The maximum shift of a host atom and outward shift of the neighbours listed here for 17 point defects in crystals that contain sulfur are calculated values (SevenNet-0, SevenNet).

```
crystal,crystal structure,defect,max. shift of a host atom (Å),mean outward shift of neighbours (Å)
AlGaCu2S4,P-3m1,"Ga vacancy, cell of 31 atoms",0.53,0.02
InAgS2,I-42d,"Ag vacancy, cell of 31 atoms",0.15,-0.12
WS2,–,"S-on-W antisite, sheet, cell of 36 atoms",0.21,0.14
ZnCd3S4,P-43m,"Zn vacancy, cell of 31 atoms",0.08,-0.05
Hg6Te3Se2S,P3m1,"Se vacancy (site 1 of 2), cell of 35 atoms",2.38,-0.22
Mg3Cd3Te2S4,Pm,"Cd-on-Mg antisite (site 1 of 3), cell of 48 atoms",0.09,0.09
MgS,P3m1,"Mg vacancy (site 6 of 8), cell of 63 atoms",0.19,0.17
Zn2Hg2SeS3,P3m1,"Hg vacancy (next to 1 S and 3 Se), cell of 31 atoms",0.41,-0.31
AlCuS2,I-42d,"Al-on-Cu antisite, cell of 32 atoms",0.12,0.00
In4TeSeS2,–,"Te-on-S antisite (site 1 of 2), sheet, cell of 32 atoms",0.17,0.15
SnPb2S3,P-3m1,"Sn-on-S antisite (next to 6 Pb), cell of 24 atoms",0.10,0.05
CrCuS2,R3m,"Cu vacancy, cell of 27 atoms",0.13,0.02
Mg2Zn3S5,R3m,"Zn vacancy (site 2 of 3), cell of 29 atoms",0.08,0.05
CuBS2,I-42d,"Cu vacancy, cell of 31 atoms",0.09,-0.06
Ni3S4,Fd-3m,"Ni vacancy (4-fold site), cell of 27 atoms",0.04,0.03
ZnHgS2,Cm,"S vacancy (site 4 of 6), cell of 35 atoms",0.76,-0.01
RbLaS2,R-3m,"S vacancy, cell of 27 atoms",0.25,0.25
```

No crystal in the table exceeds the Se vacancy in Hg6Te3Se2S in maximum shift of a host atom (2.38 Å), and none falls below the Ni vacancy in Ni3S4 (0.04 Å). The table shows no clear relation between maximum shift of a host atom and outward shift of the neighbours.